## Computed mean nearest-neighbour distance and surface energy of selected films that contain silicon

For each of 9 films that contain silicon, the table lists the mean nearest-neighbour distance and surface energy. These are computed values, obtained with PET-OMat-S as implemented in UPET 0.3.1.

```
crystal           crystal structure   film  mean nearest-neighbour distance (Å)  surface energy (J/m²)
SiO2(001)                  P4_12_12  7.0 Å                                 1.59                   1.91
NbSiC2(11-20)                   R3m  6.4 Å                                 1.90                   1.74
SiGe3SnPb2C(010)               Amm2  8.3 Å                                 2.39                   0.60
Pt2SiGe(100)                 Pmn2_1  3.6 Å                                 2.46                   0.83
TiPtSi(010)                    Pnma  5.7 Å                                 2.46                   2.09
ThPd2Si2(100)                I4/mmm  4.2 Å                                 2.54                   1.49
TiTaSi2Ge2(100)                  C2  6.4 Å                                 2.58                   1.67
EuAl2Si2(11-20)               P-3m1  6.3 Å                                 2.59                   0.89
TaW2Si6(001)                   Fmmm  6.9 Å                                 2.59                   1.99
```

With a mean nearest-neighbour distance of 2.58 Å for TiTaSi2Ge2(100) and 2.59 Å for EuAl2Si2(11-20), the two are almost equal in mean nearest-neighbour distance. Their surface energy, however, differs clearly: 1.67 J/m² against 0.89 J/m². In this table, the mean nearest-neighbour distance and the surface energy show no clear relation.